Calculations with GPAW 26.7.0 at the PBEsol level furnish the volume per atom and band gap of the 10 crystals of space group Fm-3m that contain oxygen collected in the following table.

```
crystal     volume per atom (Å³)  band gap (eV)
SrHf2PbO6                   14.0          3.069
Ca6GeSnO2                   21.2          0.000
K2TaBiO6                    13.5          0.770
CaWPb2O6                    14.1          2.320
ZnWPb2O6                    12.6          2.571
Ba2LuRuO6                   14.0          0.000
Sr2LuFeO6                   12.5          0.207
HfTiPb2O6                   13.0          2.369
TiAlBi2O6                   11.4          0.000
In6IrSi2O8                  14.7          0.000
```

The band gap does not appear to follow the volume per atom in any consistent way here. At 21.2 Å³, the volume per atom of Ca6GeSnO2 is the largest in the table, whereas that of TiAlBi2O6, at 11.4 Å³, is the smallest. Consider ZnWPb2O6 and Sr2LuFeO6. Their volumes per atom are nearly equal, 12.6 Å³ against 12.5 Å³, whereas their band gaps, 2.571 eV against 0.207 eV, are not.